Calculated band gaps of crystals of space group R3m

Listed below are 8 crystals of space group R3m with their band gaps. These are calculated values, obtained with HSE06 in VASP. The structures were not relaxed in these calculations but had been relaxed with PBE before. The mean atomic mass is simply derived from the formula and is not a calculated result.

```
crystal	band gap (eV)	mean atomic mass (u)
AgInTe2	0.0	119.47
Ga2In2Sb3P	0.0	95.67
SiGe2Sn	0.0	73.01
AlInSbAs	0.6	84.62
Mg2AsCl	0.6	39.75
Mg2AsBr	0.8	50.86
Mg2AsF	1.8	35.63
PbZrO3	4.2	69.28
```

The band gap shows no steady trend down the group in the series Mg2AsF 1.8 eV, Mg2AsCl 0.6 eV, Mg2AsBr 0.8 eV. The band gap and the mean atomic mass tend to move in opposite directions: crystals with a larger band gap mostly show a lower mean atomic mass. For PbZrO3 and Mg2AsCl the tendency is reversed. The band gap is 4.2 eV for PbZrO3 and 0.6 eV for Mg2AsCl, while the mean atomic mass is 69.28 u and 39.75 u, so that the mean atomic mass of PbZrO3 is higher despite its larger band gap. Of the crystals in the table, 3 contain indium. Their mean band gap is 0.2 eV, while that of the others is 1.5 eV.